In the table, calculated values of the volume per atom and density are given for 11 crystals that contain nitrogen. The calculations were performed with VASP at the RPBE+D4 level. The mean atomic mass was determined from the formula of each crystal, not from the calculations.

\begin{tabular}{lrrr}
\hline
crystal & volume per atom (Å³) & mean atomic mass (u) & density (g/cm³) \\
\hline
BN (R3m) & 8.3 & 12.41 & 2.5 \\
AlN (zinc blende) & 10.3 & 20.49 & 3.3 \\
TaN (NiAs type) & 10.7 & 97.48 & 15.1 \\
Ta2N (CdI2 type) & 13.4 & 125.30 & 15.5 \\
GaN (rock salt) & 9.3 & 41.87 & 7.5 \\
AlN (wurtzite) & 10.2 & 20.49 & 3.3 \\
BN (zinc blende) & 5.8 & 12.41 & 3.5 \\
GaN (zinc blende) & 11.2 & 41.87 & 6.2 \\
ZrBrN (Pmmn) & 21.6 & 61.71 & 4.8 \\
Nb2N (P-3m1) & 13.5 & 66.61 & 8.2 \\
BN (wurtzite) & 5.8 & 12.41 & 3.5 \\
\hline
\end{tabular}

In the series BN (zinc blende) 5.8 Å³, AlN (zinc blende) 10.3 Å³, GaN (zinc blende) 11.2 Å³, where a single element is replaced by the next element down its group, the volume per atom rises at each step. A higher mean atomic mass is, in most cases, accompanied by a larger volume per atom. TaN goes against this: its mean atomic mass is higher than that of ZrBrN (97.48 u against 61.71 u), yet its volume per atom is smaller (10.7 Å³ against 21.6 Å³).